The table below lists the band gap, volume per atom and density of 14 crystals that contain oxygen, as calculated with r2SCAN in the unnamed plane-wave code.

```json
[
  {"crystal": "Ba2FeMoO6 (Fm-3m)", "band gap (eV)": 0.000, "volume per atom (Å³)": 13.11, "density (g/cm³)": 6.62},
  {"crystal": "W18O49 (P2/m)", "band gap (eV)": 0.000, "volume per atom (Å³)": 13.16, "density (g/cm³)": 7.71},
  {"crystal": "NbWO4 (Cmmm)", "band gap (eV)": 0.000, "volume per atom (Å³)": 11.40, "density (g/cm³)": 8.27},
  {"crystal": "HfTiCO (P4/mmm)", "band gap (eV)": 0.000, "volume per atom (Å³)": 10.96, "density (g/cm³)": 9.63},
  {"crystal": "Sr3NbO4 (Pm-3m)", "band gap (eV)": 0.000, "volume per atom (Å³)": 15.19, "density (g/cm³)": 5.74},
  {"crystal": "AlCd2AgO4 (I-42m)", "band gap (eV)": 0.277, "volume per atom (Å³)": 14.32, "density (g/cm³)": 6.14},
  {"crystal": "LiBiO3 (P2_1/c)", "band gap (eV)": 1.008, "volume per atom (Å³)": 13.50, "density (g/cm³)": 6.49},
  {"crystal": "Pb3O4 (Pbam)", "band gap (eV)": 1.347, "volume per atom (Å³)": 17.04, "density (g/cm³)": 9.54},
  {"crystal": "SrW2O6 (C2/m)", "band gap (eV)": 1.651, "volume per atom (Å³)": 14.01, "density (g/cm³)": 7.26},
  {"crystal": "HfTiO4 (P-42_1m)", "band gap (eV)": 2.717, "volume per atom (Å³)": 11.47, "density (g/cm³)": 7.01},
  {"crystal": "LaCuO2 (P6_3/mmc)", "band gap (eV)": 2.749, "volume per atom (Å³)": 18.09, "density (g/cm³)": 5.38},
  {"crystal": "TiC2O6 (C222)", "band gap (eV)": 3.078, "volume per atom (Å³)": 11.28, "density (g/cm³)": 2.75},
  {"crystal": "SrTiSnPbO6 (Pmm2)", "band gap (eV)": 3.159, "volume per atom (Å³)": 12.99, "density (g/cm³)": 7.12},
  {"crystal": "VGa3O7 (R3m)", "band gap (eV)": 3.718, "volume per atom (Å³)": 11.87, "density (g/cm³)": 4.73}
]
```

No clear relation between density and volume per atom is apparent in this table. The density follows from the mean atomic mass and the volume per atom: the former, in u, is divided by the latter, in Å³, and the result is multiplied by 1.6605 to give g/cm³.